Each row is one of 6 point defects in crystals that contain silicon. The columns hold maximum gap near the Fermi level and maximum atomic spin moment. The values come from PW91 calculations run in GPAW 26.7.0. Geometries were taken from a PBEsol relaxation done beforehand.

```
crystal    crystal structure                                      defect  max. gap near the Fermi level (eV)  max. spin moment of an atom (μB)
SiO2                  P3_221                Si vacancy, cell of 26 atoms                               4.089                             0.607
Si3GeO8                   C2  Si vacancy (site 1 of 2), cell of 23 atoms                               2.940                             0.587
Si2GeN4                   Pm                   C-doped, cell of 28 atoms                               2.741                             0.241
Si2SnO6                   C2                Sn vacancy, cell of 35 atoms                               2.285                             0.483
Si3N4                  I-43d                 N vacancy, cell of 27 atoms                               1.889                             0.101
SiGeSn2O8               Cmm2  Sn vacancy (site 2 of 2), cell of 23 atoms                               1.348                             0.380
```

Where the maximum atomic spin moment is larger, the maximum gap near the Fermi level is usually larger too. The Sn vacancy in Si2SnO6 and C-doped Si2GeN4 run against this tendency. The maximum atomic spin moment of the Sn vacancy in Si2SnO6 is larger, at 0.483 μB against 0.241 μB. Yet its maximum gap near the Fermi level is smaller, at 2.285 eV against 2.741 eV. The maximum atomic spin moment ranges from 0.101 μB for the N vacancy in Si3N4 to 0.607 μB for the Si vacancy in SiO2.